Using PBEsol in the unnamed plane-wave code, we calculated the volume per atom, Fermi velocity, net spin moment per atom and elastic constant C12 of 10 crystals of space group F-43m, which the table below summarizes.

| crystal | volume per atom (Å³) | mean Fermi velocity (×10⁵ m/s) | net moment per atom (μB) | C12 (GPa) |
|---|---|---|---|---|
| MnAlFeCo | 11.05 | 0.9 | 0.8 | 196 |
| CrFeCoGe | 11.20 | 1.4 | 0.8 | 228 |
| MnCoRuSi | 11.72 | 1.8 | 1.0 | 204 |
| MnAlFePt | 12.69 | 1.5 | 1.0 | 183 |
| Fe2CoSn | 12.77 | 3.4 | 1.3 | 164 |
| Fe2NiSn | 13.02 | 3.2 | 1.3 | 161 |
| Fe2RuSn | 13.84 | 3.1 | 1.3 | 176 |
| Fe2IrSn | 14.12 | 3.7 | 1.3 | 195 |
| Fe2PtSn | 14.57 | 4.2 | 1.3 | 174 |
| InFeAgPd | 15.90 | 4.1 | 0.8 | 140 |

Crystals with a larger volume per atom tend to have a lower elastic constant C12. Fe2IrSn departs from this trend. Its volume per atom is larger than that of Fe2CoSn (14.12 Å³ against 12.77 Å³), yet its elastic constant C12 is higher (195 GPa against 164 GPa). The comparison of Fe2PtSn with Fe2NiSn gives another counterexample. Of the two, Fe2PtSn has the larger volume per atom, 14.57 Å³ against 13.02 Å³. Its elastic constant C12, however, is higher than that of Fe2NiSn, 174 GPa against 161 GPa.